# Table: band gap and mean nearest-neighbour distance of crystals that contain gallium

This entry records the band gap and mean nearest-neighbour distance of 10 crystals that contain gallium. The values came from PBE+D3 calculations run in SIESTA. Mean atomic mass was not a result of the runs. It was worked out from each formula.

| crystal | structure | band gap (eV) | mean nearest-neighbour distance (Å) | mean atomic mass (u) |
|---|---|---|---|---|
| GaIn3N4 | P-43m | 0.0 | 2.071 | 58.8 |
| AlGaIn2Sb4 | Cm | 0.0 | 2.727 | 101.7 |
| Ga3AlAs4 | P3m1 | 0.5 | 2.486 | 67.0 |
| AlGaIn2P4 | Cm | 1.1 | 2.426 | 56.3 |
| GaIn2As3 | I-4m2 | 0.0 | 2.592 | 87.4 |
| AlGa3SbP3 | Pmm2 | 0.5 | 2.422 | 56.4 |
| AlGaIn2N4 | Cm | 0.8 | 1.992 | 47.8 |
| ZnGa2Te4 | Ama2 | 0.3 | 2.644 | 102.2 |
| AlGaInN3 | Cm | 1.3 | 1.961 | 42.3 |
| GaAlN2 | P3m1 | 2.8 | 1.917 | 31.2 |

For the 7 crystals that contain aluminium, the mean band gap came to 1.0 eV. For the remaining crystals it came to 0.1 eV. The table showed a tendency for the mean atomic mass to be lower in crystals whose band gap was larger. Against this tendency, the mean atomic mass of ZnGa2Te4 (102.2 u) was higher than that of GaIn3N4 (58.8 u), even though ZnGa2Te4 had the larger band gap (0.3 eV against 0.0 eV).